Here we have 9 crystals that contain zinc, and the table gives their formation energy and volume per atom as we calculate them with r2SCAN+D4 in VASP.

| crystal | formation energy (eV/atom) | volume per atom (Å³) |
|---|---|---|
| MgZn2Au3 (P-3m1) | -0.37 | 16.1 |
| Zn2NCl (P3m1) | -0.46 | 16.3 |
| MgZn7Si4 (P-43m) | 0.08 | 16.8 |
| Zn2BrN (P3m1) | -0.35 | 17.6 |
| Zn4CdSe2S3 (R3m) | -0.89 | 21.7 |
| ZnHgS2 (P-4m2) | -0.61 | 22.3 |
| MgZn3Se4 (P3m1) | -0.99 | 23.4 |
| SrZnSi (P6_3/mmc) | -0.51 | 23.6 |
| Zn3Bi2S2Cl8 (C2/m) | -1.09 | 23.7 |

The volume per atom runs from 16.1 Å³ for MgZn2Au3 up to 23.7 Å³ for Zn3Bi2S2Cl8. Formation energy and volume per atom tend to pull in opposite directions here: a higher formation energy usually comes with a smaller volume per atom. One exception shows up with MgZn7Si4 and MgZn2Au3: MgZn7Si4 has the higher formation energy (0.08 eV/atom against -0.37 eV/atom), and still its volume per atom is larger, 16.8 Å³ against 16.1 Å³. If we split the table, the 3 crystals that contain sulfur average 22.6 Å³ in volume per atom, while the rest average 19.0 Å³.